The following table covers 8 sheets that contain selenium. Their mean nearest-neighbour distance and energy above the bulk are not measured values but results of PBE+D3(BJ) calculations that I carried out with the unnamed code.

| crystal | form | mean nearest-neighbour distance (Å) | energy above the bulk (J/m²) |
|---|---|---|---|
| PtSe2 | 4 layers | 2.5217 | 0.737 |
| VSe2 | 2 layers | 2.4687 | 0.622 |
| ReWSe4 | single layer | 2.5197 | 0.584 |
| Hf2Te2SeS | 2 layers | 2.6725 | 0.449 |
| Re3Se4Cl | single layer | 2.4786 | 0.437 |
| Bi2TeSe2 | single layer | 2.9423 | 0.421 |
| AgBiP2Se6 | 4 layers | 2.3366 | 0.383 |
| In4TeSeS2 | single layer | 2.5970 | 0.281 |

Among these crystals, the mean nearest-neighbour distance reaches its maximum of 2.9423 Å for Bi2TeSe2 and its minimum of 2.3366 Å for AgBiP2Se6. I find no clear connection between the mean nearest-neighbour distance and the energy above the bulk of these crystals. The mean nearest-neighbour distance does not separate VSe2 and Re3Se4Cl (2.4687 Å against 2.4786 Å), but the energy above the bulk does, at 0.622 J/m² and 0.437 J/m².